**Calculated minimum direct gaps for crystals that contain hafnium**

Listed here are 15 crystals that contain hafnium together with their minimum direct gaps, which were obtained from TASK calculations in GPAW. Prior to computing the properties, each structure was relaxed with r2SCAN. Unlike the other columns, the mean atomic mass comes from the formula alone, not from the calculations.

```
crystal,structure,mean atomic mass (u),minimum direct gap (eV)
HfSiO4,F-43m,45.10,7.6
Hf2SiGeO8,I-4m2,48.81,6.8
Mg2HfGeO6,R3,39.57,6.1
SrCaHf2O6,Imm2,58.07,5.6
SrHfO3,cubic perovskite,62.82,5.4
Sr2ZrHfO6,P2_1/c,54.09,5.1
ZrHf2O6,I4/mmm,60.47,4.9
HfSi2SnO8,Imm2,40.11,4.8
Ba3HfSn2O9,P-3m1,64.79,4.5
ZrHf2TiO8,I-42m,52.01,4.4
HfSiSn2O8,Immm,47.67,3.9
HfZnN2,R-3m,67.97,3.5
Ba2HfTiO6,Fm-3m,59.70,3.3
HfSi3O8,P2/m,32.56,3.0
HfSi2PbO8,Imm2,47.49,2.5
```

For these entries, knowing the minimum direct gap does not allow the mean atomic mass to be judged in any clear way. At the upper end of the range of minimum direct gap lies HfSiO4 with 7.6 eV, and at the lower end HfSi2PbO8 with 2.5 eV.